### Computed mean nearest-neighbour distance, band gap and density for crystals of space group Amm2

All values in the table were calculated with LDA in CP2K 2026.2 and give the mean nearest-neighbour distance, band gap and density of 8 crystals of space group Amm2.

| crystal | mean nearest-neighbour distance (Å) | band gap (eV) | density (g/cm³) |
|---|---|---|---|
| Al3InN4 | 1.90 | 2.158 | 4.595 |
| KYCu2O4 | 1.97 | 0.000 | 5.206 |
| Al3InP4 | 2.37 | 1.248 | 3.140 |
| Ga2In2AsP3 | 2.41 | 0.513 | 4.881 |
| Al3InAs4 | 2.46 | 1.199 | 4.369 |
| Al3InSb4 | 2.66 | 0.839 | 4.783 |
| GeSn | 2.70 | 0.000 | 7.183 |
| Y4Mg2Ni2CuAg | 2.71 | 0.000 | 5.742 |

Where the band gap is larger, the density is mostly lower. One exception is Al3InN4, whose band gap (2.158 eV) is larger than that of Al3InP4 (1.248 eV) while its density (4.595 g/cm³) is higher than that of Al3InP4 (3.140 g/cm³). The 4 crystals that contain aluminium have a mean band gap of 1.361 eV, the others one of 0.128 eV.